The following table covers 9 crystals that contain germanium. Their c-axis phonon-limited resistivity at 300 K, Drude plasma energy and volume per atom are not measured values but results of PBEsol calculations that I carried out with the unnamed code.

```
crystal	structure	c-axis phonon-limited resistivity at 300 K (μΩ cm)	Drude plasma energy (eV)	volume per atom (Å³)
NiPdGe	P4/nmm	12.5	3.336	13.278
TaSiGe	P4/nmm	13.3	5.523	15.140
CaCo2Ge2	I4/mmm	9.6	3.763	15.635
ZrTaGe2	R-3m	45.8	4.210	18.594
CaAg2Ge2	I4/mmm	7.7	5.487	19.839
Sc2GeSe	R-3m	25.8	2.921	20.056
LaAu2Ge2	I4/mmm	18.5	4.859	20.375
LaAl2Ge2	P-3m1	86.8	4.401	22.012
CaGe2Sn2	P-3m1	62.8	4.248	25.425
```

Among these crystals, the Drude plasma energy reaches its maximum of 5.523 eV for TaSiGe and its minimum of 2.921 eV for Sc2GeSe. The volume per atom does not follow the Drude plasma energy in any evident way here. With a Drude plasma energy of 4.210 eV, ZrTaGe2 is close to CaGe2Sn2 at 4.248 eV. Their volumes per atom, 18.594 Å³ and 25.425 Å³, are clearly different.